Calculated densities of states near the Fermi level of crystals of space group P4/mmm

In this exercise we work with 11 crystals of space group P4/mmm, whose densities of states near the Fermi level were computed at the r2SCAN level in VASP. Before these calculations, all structures were relaxed with a different method, PBEsol. Keep in mind that the mean atomic mass follows from the formula alone.

```
crystal    mean atomic mass (u)  DOS within 0.2 eV of the Fermi level (states/eV per atom)
TiNbRu6                   93.40                                                        1.1
AlCuPt6                  157.63                                                        0.9
PtRhW6                   175.13                                                        0.8
TiTaRu2                  107.74                                                        0.7
TiTaIr2                  153.31                                                        0.5
HfWN2                     97.59                                                        0.5
HgSnTeSe                 131.47                                                        0.3
Ga2TeS                    74.78                                                        0.3
CuAg                      85.71                                                        0.3
NaLaTi2S6                 45.00                                                        0.1
AlCdS2F                   44.50                                                        0.1
```

Mean atomic mass and density of states near the Fermi level tend to move together here, a higher mean atomic mass mostly coming with a higher density of states near the Fermi level. TiTaIr2 runs against this trend. Its mean atomic mass is higher than that of TiNbRu6 (153.31 u against 93.40 u), yet its density of states near the Fermi level is lower (0.5 states/eV per atom against 1.1 states/eV per atom). Averaged over the 3 crystals that contain sulfur, the density of states near the Fermi level comes to 0.2 states/eV per atom, compared with 0.6 states/eV per atom for the rest.